Lattice thermal conductivity at 300 K and Debye temperature across a set of crystals of three elements

We calculated the lattice thermal conductivity at 300 K and Debye temperature of 9 crystals of three elements with PBEsol, running the calculations in GPAW 26.7.0. The table gathers the results.

| crystal | structure | lattice thermal conductivity at 300 K (W/(m K)) | elastic Debye temperature (K) |
|---|---|---|---|
| AlInAs2 | P-4m2 | 20.01 | 294.28 |
| Ca3AsCl3 | Pm-3m | 3.67 | 350.53 |
| KNa2Sb | Heusler | 1.16 | 232.45 |
| In2BP3 | I-4m2 | 12.17 | 364.17 |
| AlInP2 | R3m | 35.97 | 375.00 |
| KLi2Sb | Heusler | 1.75 | 269.93 |
| BaMg2As2 | P-3m1 | 5.67 | 318.17 |
| NaLi2As | Heusler | 4.60 | 399.46 |
| Al3BP4 | P-43m | 65.29 | 607.50 |

For Debye temperature, the table runs from 232.45 K for KNa2Sb up to 607.50 K for Al3BP4. There is a tendency here, though not a strict law. A higher lattice thermal conductivity at 300 K generally goes with a higher Debye temperature. AlInAs2 and NaLi2As run against this tendency. AlInAs2 has the higher lattice thermal conductivity at 300 K of the two (20.01 W/(m K) and 4.60 W/(m K)), while its Debye temperature is lower (294.28 K and 399.46 K). If we take only the crystals that contain phosphorus, there are 3 of them, and their mean Debye temperature is 448.89 K. The remaining ones come to 310.80 K.